## Table of surface energy and mean nearest-neighbour distance, films that contain calcium

13 films that contain calcium are listed below with their surface energy and mean nearest-neighbour distance. All values were calculated with PET-MAD-S 1.6 in UPET 0.3.1.

```
crystal	crystal structure	film	surface energy (J/m²)	mean nearest-neighbour distance (Å)
CaLiMg2(110)	P4/mmm	7.7 Å	0.58	3.0454
CaAg(010)	Cmcm	22.8 Å	0.55	3.0041
Rb2CaHfSe4(010)	C2/m	6.1 Å	0.58	2.8169
CaAgAs(11-20)	P6_3/mmc	8.8 Å	0.91	2.6870
CaAlAs(11-20)	P3m1	7.9 Å	0.75	2.6430
BaCaSi4(110)	C222_1	13.0 Å	0.61	2.6283
CaSi2(11-20)	R-3m	7.7 Å	0.96	2.5463
CaZnBiF(100)	P4/nmm	6.3 Å	0.47	2.4772
CaCuP(11-20)	P6_3/mmc	8.1 Å	1.26	2.4428
BaCa2F6(010)	Immm	11.7 Å	0.94	2.4229
CaF2(010)	Pnma	7.1 Å	0.71	2.2405
CaGaN(100)	P4/nmm	7.1 Å	1.12	1.9850
CaTiO3(001)	Pnma	8.0 Å	1.26	1.9621
```

A higher surface energy mostly goes with a smaller mean nearest-neighbour distance in this table. One case against the trend: for CaAgAs(11-20) the surface energy is 0.91 J/m² and the mean nearest-neighbour distance is 2.6870 Å, for CaZnBiF(100) the surface energy is 0.47 J/m² and the mean nearest-neighbour distance is 2.4772 Å. The higher surface energy here comes with the larger mean nearest-neighbour distance. The largest mean nearest-neighbour distance belongs to CaLiMg2(110), at 3.0454 Å. The smallest mean nearest-neighbour distance belongs to CaTiO3(001), at 1.9621 Å.